The table below lists the effective hole mass and minimum direct gap of 15 crystals of three elements, calculated with r2SCAN in VASP 6.6.1. Before these calculations, all structures were relaxed using PBEsol. Unlike the other columns, the mean atomic mass was not calculated. It is fixed by the formula of each crystal.

| crystal | structure | hole mass (mₑ) | minimum direct gap (eV) | mean atomic mass (u) |
|---|---|---|---|---|
| Cs4Au6S5 | P31m | 2.91 | 2.6 | 124.9 |
| LiIn5Te8 | C2 | 0.29 | 0.9 | 114.4 |
| In3AsP2 | Imm2 | 0.13 | 0.7 | 80.2 |
| Si3GeSn2 | Imm2 | 0.13 | 0.4 | 65.7 |
| Hf3TiO8 | Pmm2 | 1.56 | 3.3 | 59.3 |
| Si3Ge2Sn | Imm2 | 0.14 | 0.5 | 58.0 |
| ScInN2 | P2/m | 0.50 | 1.8 | 46.9 |
| InBN2 | R3m | 0.38 | 1.1 | 38.4 |
| SnSiO4 | Pmn2_1 | 1.60 | 2.7 | 35.1 |
| MnGeO3 | R-3 | 2.51 | 2.0 | 35.1 |
| Al4GaP5 | R3m | 0.34 | 2.6 | 33.3 |
| Si3Ge3N8 | Cc | 1.41 | 4.0 | 29.6 |
| Si3Ge3N8 | R-3m | 0.80 | 3.3 | 29.6 |
| Si3SnO8 | Cmmm | 1.37 | 4.2 | 27.6 |
| NbNO5 | P4/nmm | 2.10 | 2.9 | 26.7 |

The effective hole mass and the minimum direct gap broadly move together. A crystal with a larger effective hole mass will usually have a larger minimum direct gap, though not always. The trend does not hold everywhere. Compare Cs4Au6S5 and Si3SnO8, with an effective hole mass of 2.91 mₑ and 1.37 mₑ respectively. Although Cs4Au6S5 has the larger effective hole mass, its minimum direct gap of 2.6 eV is smaller than the 4.2 eV found for Si3SnO8. A further exception is MnGeO3 compared with Si3Ge3N8 (R-3m): MnGeO3 has the larger effective hole mass (2.51 mₑ against 0.80 mₑ), yet its minimum direct gap is smaller (2.0 eV against 3.3 eV). Averaged over the 5 crystals that contain oxygen, the effective hole mass is 1.83 mₑ. The remaining crystals average 0.70 mₑ.